This table brings together 7 films with (10-10) faces and their surface energy, work function and density of states near the Fermi level. The numbers come from PBE calculations run in SIESTA.

| crystal | crystal structure | film | surface energy (J/m²) | work function (eV) | DOS within 0.2 eV of the Fermi level (states/eV per atom) |
|---|---|---|---|---|---|
| NbMnP2(10-10) | P-3m1 | 11.5 Å | 1.4 | 4.77 | 0.59 |
| Zr3HfNb2C3N3(10-10) | P31m | 4.8 Å | 2.9 | 3.06 | 0.55 |
| Ni(10-10) | hcp | 17.2 Å | 2.4 | 4.55 | 1.99 |
| NbC(10-10) | NiAs type | 21.6 Å | 2.6 | 3.16 | 0.48 |
| TaNb2C3(10-10) | P-3m1 | 8.2 Å | 3.2 | 3.81 | 0.37 |
| Co2Pd(10-10) | CdI2 type | 6.8 Å | 2.2 | 4.43 | 1.09 |
| Ti(10-10) | P6/mmm | 18.5 Å | 2.6 | 2.84 | 1.12 |

No crystal here goes above the surface energy of TaNb2C3(10-10), which is 3.2 J/m², or below that of NbMnP2(10-10), which is 1.4 J/m². As a rule of thumb, the work function tends to be smaller where the surface energy is higher. There are exceptions. Not all crystals follow this pattern. The surface energy is higher for TaNb2C3(10-10) (3.2 J/m²) than for Ti(10-10) (2.6 J/m²), whereas the work function of TaNb2C3(10-10) (3.81 eV) is larger than that of Ti(10-10) (2.84 eV). The 3 crystals that contain carbon have a mean surface energy of 2.9 J/m². The others average 2.1 J/m².